# Results for crystals of two elements: density, basal-plane Drude plasma energy and c-axis product of resistivity and mean free path

For each of 8 crystals of two elements, the density, basal-plane Drude plasma energy and c-axis product of resistivity and mean free path were calculated with r2SCAN using the unnamed plane-wave code and are given in the table below.

| crystal | density (g/cm³) | basal-plane Drude plasma energy (eV) | c-axis product of resistivity and mean free path (×10⁻¹⁶ Ω m²) |
|---|---|---|---|
| Ta2W (P-3m1) | 17.550 | 6.95 | 7.12 |
| PdPt2 (I4/mmm) | 18.163 | 7.70 | 4.38 |
| TaN (wurtzite) | 12.506 | 1.94 | 47.13 |
| TiIn2 (I4/mmm) | 7.281 | 3.52 | 25.65 |
| ZnCu (NiAs type) | 8.560 | 9.07 | 7.68 |
| Sc3N2 (R-3m) | 3.796 | 3.37 | 66.75 |
| HfS (NiAs type) | 10.311 | 3.87 | 23.33 |
| Hf2Pd (I4/mmm) | 13.311 | 4.83 | 12.23 |

Sorting by c-axis product of resistivity and mean free path shows a tendency: a larger c-axis product of resistivity and mean free path is usually paired with a lower density. The tendency does not hold for TaN and ZnCu. Although TaN has the larger c-axis product of resistivity and mean free path, 47.13 ×10⁻¹⁶ Ω m² against 7.68 ×10⁻¹⁶ Ω m², its density of 12.506 g/cm³ is higher than the 8.560 g/cm³ of ZnCu. The density ranges from 3.796 g/cm³ for Sc3N2 to 18.163 g/cm³ for PdPt2.